**Films with (0001) faces and their calculated surface energy and mean nearest-neighbour distance**

In the table below are the surface energy and mean nearest-neighbour distance of 17 films with (0001) faces. These values were not taken from elsewhere but calculated by us with PBEsol in the unnamed code.

| crystal | crystal structure | film | surface energy (J/m²) | mean nearest-neighbour distance (Å) |
|---|---|---|---|---|
| Te(0001) | P3_221 | 8.0 Å | 0.7 | 2.8814 |
| GaInO3(0001) | R-3 | 14.1 Å | 1.2 | 1.9858 |
| WSiGe(0001) | P3_212 | 8.9 Å | 1.8 | 2.4994 |
| Ti2O3(0001) | R-3c | 6.9 Å | 1.8 | 1.9084 |
| TaGe2(0001) | P6_222 | 17.9 Å | 2.0 | 2.6182 |
| Ti(0001) | hcp | 9.2 Å | 2.2 | 2.7057 |
| Li2AuP(0001) | P6_3/mmc | 3.9 Å | 0.5 | 2.4614 |
| Pt2Si3(0001) | P6_3/mmc | 12.1 Å | 1.3 | 2.4273 |
| Pd2Rh(0001) | CdI2 type | 20.2 Å | 1.7 | 2.6922 |
| Mg2PtSn(0001) | P6_3/mmc | 12.6 Å | 1.0 | 2.7090 |
| Co(0001) | hcp | 9.9 Å | 2.6 | 2.4044 |
| InCu3O2(0001) | R-3m | 16.2 Å | 0.2 | 1.9220 |
| MoSiSn(0001) | P3_212 | 7.0 Å | 1.5 | 2.5556 |
| HfSn2(0001) | P6_222 | 10.1 Å | 1.4 | 2.9292 |
| Na3Bi(0001) | P6_3/mmc | 11.2 Å | 0.4 | 3.2486 |
| Cu3Sn(0001) | P6_3/mmc | 6.3 Å | 1.2 | 2.6116 |
| Al2Sn(0001) | P6_222 | 13.0 Å | 0.6 | 2.8732 |

Among these crystals, Co(0001) has the highest surface energy, at 2.6 J/m², while InCu3O2(0001) has the lowest, at 0.2 J/m². The mean nearest-neighbour distance and the surface energy do not appear to be connected in any clear way for these crystals. Ti(0001) and Mg2PtSn(0001) have almost the same mean nearest-neighbour distance (2.7057 Å and 2.7090 Å), yet their surface energy differs clearly, at 2.2 J/m² and 1.0 J/m².